Unnamed-code calculations with PBE give the volume per atom and density listed here for 11 crystals of space group P6/mmm that contain tantalum.

| crystal | volume per atom (Å³) | density (g/cm³) |
|---|---|---|
| K2TaO3 | 19.72 | 4.31 |
| La2TaO2 | 32.46 | 5.02 |
| Ta2SiI2 | 33.44 | 6.39 |
| Ta3I2 | 38.36 | 6.90 |
| Ta3S5 | 19.36 | 7.54 |
| TiTa4 | 28.86 | 8.88 |
| Ta2AlN2 | 15.50 | 8.93 |
| Zr2Ta3O2 | 19.57 | 9.18 |
| Ta3B2N | 14.53 | 11.02 |
| Ta2NbO2 | 14.53 | 11.13 |
| Ta2N | 18.14 | 11.47 |

The volume per atom and the density tend to move in opposite directions: a larger volume per atom mostly comes with a lower density. Compare Ta3I2 and K2TaO3: the volume per atom is larger for Ta3I2 (38.36 Å³, against 19.72 Å³), but the density is higher (6.90 g/cm³, against 4.31 g/cm³). Heavier atoms explain why Ta3I2 is denser than K2TaO3 even with more room per atom: the mean atomic mass is 159 u for Ta3I2 and 51 u for K2TaO3.